### Crystals that contain nitrogen: minimum direct gaps

We begin with a table of 6 crystals that contain nitrogen and their minimum direct gaps. The values come from calculations with DD-RSH-CAM, carried out in VASP 6.6.1. These calculations start from structures that had been relaxed with r2SCAN+rVV10, not with the method used for the values themselves. Unlike the other columns, the mean atomic mass does not come from the calculations but from the formula of each crystal.

```
crystal    structure  mean atomic mass (u)  minimum direct gap (eV)
BN          wurtzite                 12.41                    11.17
BN               R3m                 12.41                     7.30
BN             P-6m2                 12.41                     7.18
BN       zinc blende                 12.41                    11.93
BN          P6_3/mmc                 12.41                     7.30
BN              Fmm2                 12.41                     7.28
```

No clear connection between the mean atomic mass and the minimum direct gap can be seen among the crystals listed. The minimum direct gap ranges from 7.18 eV for BN (P-6m2) to 11.93 eV for BN (zinc blende).